PBEsol calculations in FLEUR MaX-R8.1 supply the minimum direct gaps for the 8 crystals that contain germanium of this table. All structures come from an earlier relaxation with LDA. Mean atomic masses come from the chemical formulas, not from the calculations.

| crystal | structure | minimum direct gap (eV) | mean atomic mass (u) |
|---|---|---|---|
| HfGeO4 | Cmmm | 1.72 | 52.52 |
| Zr2GeO6 | Immm | 1.08 | 39.01 |
| SiGe | wurtzite | 0.45 | 50.36 |
| GeO2 | rutile | 1.87 | 34.88 |
| GeS | R3m | 0.24 | 52.34 |
| GeO2 | Fd-3m | 3.10 | 34.88 |
| GeO2 | P4_2/mnm | 1.87 | 34.88 |
| SiGe2 | Pmn2_1 | 0.45 | 57.78 |

A higher mean atomic mass mostly goes with a smaller minimum direct gap. HfGeO4 has a higher mean atomic mass than SiGe (52.52 u against 50.36 u). Its minimum direct gap, at 1.72 eV, is nevertheless larger than the 0.45 eV of SiGe. The minimum direct gap ranges from 0.24 eV for GeS to 3.10 eV for GeO2 (Fd-3m). The mean atomic mass hardly separates HfGeO4 from GeS (52.52 u against 52.34 u), while the minimum direct gap does (1.72 eV against 0.24 eV).